Table of formation energy, volume per atom and maximum atomic spin moment for crystals that contain hafnium

I ran PBE+U calculations in VASP 6.6.1 on 18 crystals that contain hafnium to get their formation energy, volume per atom and maximum atomic spin moment. The table gives the results.

```
crystal,structure,formation energy (eV/atom),volume per atom (Å³),max. spin moment of an atom (μB)
GdHf2SiC,Cmcm,-0.38,19.6,6.93
HfMn9O20,C2/m,-1.98,10.1,3.19
RbHfNiO4,Imm2,-2.31,20.2,2.09
HfNi2O4,P2_1,-2.34,11.8,1.82
Ca5HfMn4O15,R-3m,-2.71,11.4,2.94
La3HfFe5O14,P321,-2.72,13.9,4.23
La3HfMn5O14,P321,-2.76,14.1,4.25
CaHfV2O8,I-4m2,-3.01,12.9,0.00
Ba2HfMnO6,P4/mmm,-3.11,13.8,3.56
HfMnHgF7,Cmcm,-3.18,15.2,4.69
Sr2HfCrO6,C2/m,-3.21,12.7,2.06
HfTlCoF7,Cmcm,-3.22,14.9,2.81
HfMnTlF7,Cmcm,-3.44,15.7,4.70
Hf2FeAgF11,C2/m,-3.49,15.3,3.80
Hf2MnCuF11,C2/m,-3.54,14.8,4.70
CsHfMnF7,Cmcm,-3.65,16.3,4.70
KHfMnF7,Cmcm,-3.66,15.3,4.69
LiHf2CoF11,C2/m,-3.71,13.7,2.82
```

Knowing the maximum atomic spin moment of a crystal in this table tells me little about its formation energy. GdHf2SiC has the highest formation energy in the table, -0.38 eV/atom, and LiHf2CoF11 the lowest, -3.71 eV/atom.